Band gaps of selected crystals that contain selenium

The band gaps of 8 crystals that contain selenium were determined by PBEsol calculations in FLEUR and are presented below. All calculations were performed on structures previously relaxed at the LDA level. The mean atomic mass requires no calculation and is obtained from the chemical formula.

```
crystal      structure  band gap (eV)  mean atomic mass (u)
LaSe         rock salt            0.0                 108.9
HgCdSe2          P-4m2            0.0                 117.7
SnPbSeS         P4/mmm            0.0                 109.2
SrWSeO2         P4/mmm            0.0                  76.5
Bi2SeO2         I4/mmm            0.5                 105.8
ZnCd3TeSe2S         Cm            0.6                  90.0
MnSe             I-4m2            0.7                  67.0
BaCuSeF         P4/nmm            1.3                  74.7
```

In general, the mean atomic mass is lower where the band gap is larger, although the relation is not strict. This tendency is not without exceptions. Although Bi2SeO2 has the larger band gap (0.5 eV against 0.0 eV for SrWSeO2), its mean atomic mass of 105.8 u is higher than that of SrWSeO2, 76.5 u.